## Data memo: volume per atom and formation energy of crystals of four elements

The table lists the volume per atom and formation energy of 8 crystals of four elements, calculated with PBEsol in Quantum ESPRESSO 7.5. The mean atomic mass is not a calculated result. It follows from the chemical formula.

| crystal | mean atomic mass (u) | volume per atom (Å³) | formation energy (eV/atom) |
|---|---|---|---|
| ZrTaNb2N4 (P-6m2) | 64.25 | 10.7 | -1.47 |
| Ba2TiMoO6 (P4/mmm) | 51.45 | 12.7 | -2.88 |
| MgHfCu2O4 (P-3m1) | 49.24 | 12.7 | -1.82 |
| TiTaAl3Co (Amm2) | 61.45 | 14.5 | -0.35 |
| Hf2TiTaSi4 (Pmmm) | 87.27 | 15.9 | -0.48 |
| Sr2HgPdO4 (P4/mmm) | 68.28 | 17.8 | -1.55 |
| ZnHgTeS (R3m) | 106.41 | 26.5 | -0.26 |
| Al3GaSb3P (Amm2) | 68.37 | 26.7 | -0.15 |

Al3GaSb3P has the highest formation energy in the table, -0.15 eV/atom, and Ba2TiMoO6 the lowest, -2.88 eV/atom. As a rule, the formation energy is higher for the crystals whose mean atomic mass is higher. Sr2HgPdO4 departs from the tendency relative to TiTaAl3Co: a higher mean atomic mass (68.28 u against 61.45 u) with a lower formation energy (-1.55 eV/atom against -0.35 eV/atom). With a mean atomic mass of 68.28 u for Sr2HgPdO4 and 68.37 u for Al3GaSb3P, the two are almost equal in mean atomic mass. Their formation energy, at -1.55 eV/atom and -0.15 eV/atom, is not. Averaged over the 3 crystals that contain oxygen, the formation energy is -2.08 eV/atom. Over the remaining crystals it is -0.54 eV/atom.